**Calculated band gap and density for crystals that contain beryllium**

Below are band gap and density of 6 crystals that contain beryllium. We calculated them with the unnamed plane-wave code at the PBE level.

| crystal | band gap (eV) | density (g/cm³) |
|---|---|---|
| BeRe2 (Pnnm) | 0.00 | 16.3 |
| Be2TlSi2 (I4/mmm) | 0.00 | 5.8 |
| BeSn (CsCl type) | 0.00 | 5.8 |
| Be3TeO2 (P4mm) | 0.86 | 3.8 |
| Be3CdTe4 (P-4m2) | 1.80 | 5.2 |
| BeS (P6_422) | 2.67 | 2.5 |

Where the density is higher, the band gap is usually smaller. Compare Be3CdTe4 (density 5.2 g/cm³, band gap 1.80 eV) with Be3TeO2 (density 3.8 g/cm³, band gap 0.86 eV). Here the crystal with the higher density has the larger band gap.

With PBE, calculated band gaps usually come out below the measured values. Expect PBE volumes to be slightly larger than measured values. That makes the densities slightly too low.